# Mean nearest-neighbour distance, elastic constant C12 and transverse speed of sound of crystals of space group R3

This table holds calculated values of the mean nearest-neighbour distance, elastic constant C12 and transverse speed of sound for 10 crystals of space group R3. The calculations were done in the unnamed code at the PBEsol level.

| crystal | mean nearest-neighbour distance (Å) | C12 (GPa) | transverse speed of sound (km/s) |
|---|---|---|---|
| TaWMoN3 | 2.179 | 199.57 | 3.853 |
| AlGa3O6 | 1.907 | 172.81 | 4.273 |
| MgHfAl2O6 | 1.908 | 163.43 | 4.124 |
| Lu2AlGaO6 | 1.993 | 152.65 | 3.175 |
| LaSc2GaO6 | 2.045 | 147.05 | 3.565 |
| TaWMoP3 | 2.459 | 134.86 | 3.649 |
| TaWMoAs3 | 2.554 | 117.27 | 3.109 |
| Li7TaO6 | 1.917 | 61.46 | 3.781 |
| SnSb2O6 | 2.039 | 54.83 | 1.850 |
| Cd6Se5S | 2.587 | 45.46 | 1.662 |

Crystals with a higher elastic constant C12 mostly have a higher transverse speed of sound as well, although this is a tendency rather than a strict rule. Compare Lu2AlGaO6 with Li7TaO6. Although the elastic constant C12 of Lu2AlGaO6 (152.65 GPa) is higher than that of Li7TaO6 (61.46 GPa), the transverse speed of sound of Lu2AlGaO6 (3.175 km/s) is lower than that of Li7TaO6 (3.781 km/s).